Comparison of crystals of space group Cm that contain oxygen by density, mean nearest-neighbour distance and effective electron mass

Calculated values of density, mean nearest-neighbour distance and effective electron mass for 14 crystals of space group Cm that contain oxygen are collected in the table. All calculations used PBEsol and were run in GPAW.

| crystal | density (g/cm³) | mean nearest-neighbour distance (Å) | electron mass (mₑ) |
|---|---|---|---|
| NaPTeH2O3 | 3.191 | 1.53 | 0.516 |
| Al2SiGeO7 | 3.796 | 1.72 | 0.436 |
| Sc2FeBiO6 | 4.416 | 1.94 | 5.003 |
| Sc2GeSnO7 | 4.462 | 1.88 | 0.503 |
| Al3InO6 | 4.551 | 1.83 | 0.337 |
| Y2HfSiO7 | 5.201 | 1.86 | 0.478 |
| MgZnCdO3 | 5.272 | 2.00 | 0.177 |
| Zr3HfO8 | 5.513 | 2.00 | 2.383 |
| AlInO3 | 5.655 | 1.90 | 0.259 |
| MgZn3Cd2O6 | 5.713 | 2.00 | 0.112 |
| ZnCd2Sn3O6 | 5.902 | 2.11 | 0.191 |
| LuY2ScO6 | 5.933 | 2.12 | 1.512 |
| BaZr2PbO6 | 7.133 | 2.15 | 0.669 |
| Ti2SnPb3O9 | 8.456 | 2.03 | 1.349 |

Crystals with a larger mean nearest-neighbour distance tend to have a higher density as well. One departure from this trend concerns Sc2FeBiO6 and Y2HfSiO7. Although the mean nearest-neighbour distance of Sc2FeBiO6 is larger (1.94 Å versus 1.86 Å), its density is lower (4.416 g/cm³ versus 5.201 g/cm³).

Calculations of this kind do not show whether all of these crystals can be made, and some of them exist only on paper.